### Data for films that contain phosphorus: minimum direct gap and electron affinity

The 10 films that contain phosphorus below are listed with their minimum direct gap and electron affinity, computed by MS2 in VASP. Crystal structures were relaxed beforehand with PBEsol.

```
crystal,crystal structure,film,minimum direct gap (eV),electron affinity (eV)
AlGaPN(11-20),P3m1,6.9 Å,1.878,3.541
AlIn4AsP4(11-20),R3m,8.3 Å,1.747,3.965
Al2GaIn3As3P3(010),Cm,12.3 Å,1.735,4.073
AlGa4AsP4(100),Imm2,7.8 Å,1.938,4.167
B4PN3(010),Cm,4.1 Å,2.034,4.303
Al6SbAs3P2(010),Cm,18.1 Å,1.379,4.402
ZnSnP2(110),I-42d,7.9 Å,1.308,4.511
Al2GaP2N(11-20),P3m1,5.5 Å,0.966,4.626
Ge15P2N18(0001),–,"8 Å, P at the surface",1.295,4.643
AlGaInP3(11-20),P3m1,5.9 Å,0.849,4.926
```

The table shows a broad inverse relation between electron affinity and minimum direct gap: a larger electron affinity usually accompanies a smaller minimum direct gap. The trend does not hold for B4PN3(010) relative to AlIn4AsP4(11-20): electron affinity 4.303 eV against 3.965 eV, minimum direct gap 2.034 eV against 1.747 eV. The crystal with the larger electron affinity thus has the larger minimum direct gap.